Listed here are 9 crystals that contain nickel with their degree of spin polarisation near the Fermi level, density of states near the Fermi level and maximum atomic spin moment, calculated with optB86b-vdW in VASP. The crystal structures had been relaxed beforehand with PBEsol.

| crystal | degree of spin polarisation (%) | DOS within 0.2 eV of the Fermi level (states/eV per atom) | max. spin moment of an atom (μB) |
|---|---|---|---|
| NaNiO2 (R-3m) | 99.7 | 0.54 | 0.7 |
| MnFeNi6 (P4/mmm) | 29.5 | 0.80 | 3.2 |
| CaCoNiP2 (I-4m2) | 27.7 | 0.72 | 0.5 |
| Fe3Ni (Cmmm) | 6.7 | 1.13 | 2.4 |
| Co2NiRu3 (P-3m1) | 3.7 | 1.35 | 0.9 |
| MnFe5Co2NiPt (Pm) | 22.6 | 1.02 | 2.7 |
| TiTlNi (P-62m) | 30.0 | 0.68 | 0.3 |
| MnFeCo2Ni4 (Pmm2) | 9.0 | 0.99 | 3.0 |
| La2NiO4 (I4/mmm) | 62.0 | 0.42 | 0.6 |

The highest density of states near the Fermi level in the table is that of Co2NiRu3, 1.35 states/eV per atom. The lowest is that of La2NiO4, 0.42 states/eV per atom. Where the density of states near the Fermi level is higher, the degree of spin polarisation near the Fermi level is usually lower. NaNiO2 and La2NiO4 go against this tendency. The density of states near the Fermi level of NaNiO2 is higher (0.54 states/eV per atom against 0.42 states/eV per atom), yet its degree of spin polarisation near the Fermi level is higher (99.7 % against 62.0 %). The 4 crystals that contain cobalt have a mean density of states near the Fermi level of 1.02 states/eV per atom. The others have a mean of 0.71 states/eV per atom.